## Calculated values of lattice parameter a, density and density of states near the Fermi level for crystals of space group Fm-3m that contain sulfur

For 8 crystals of space group Fm-3m that contain sulfur, the table gives the lattice parameter a, density and density of states near the Fermi level as we calculate them with r2SCAN, using VASP 6.6.1.

```
crystal,a (Å),density (g/cm³),DOS within 0.2 eV of the Fermi level (states/eV per atom)
Ba2AlOsS6,9.52,5.27,0.8
Cs2SBrF6,9.50,3.80,0.4
LaMgNi2S6,9.02,4.28,0.6
Mg3WS6,9.51,3.47,0.4
SrLaNi2S6,9.12,4.70,0.6
LaNi2PbS6,9.11,5.76,0.6
BaLaNi2S6,9.19,5.02,0.6
CaLaNi2S6,9.06,4.36,0.6
```

The lattice parameter a is largest for Ba2AlOsS6, at 9.52 Å, and smallest for LaMgNi2S6, at 9.02 Å. Sorting by lattice parameter a leaves the density of states near the Fermi level without a clear pattern. Down the group, the lattice parameter a grows step by step: CaLaNi2S6 9.06 Å, SrLaNi2S6 9.12 Å, BaLaNi2S6 9.19 Å.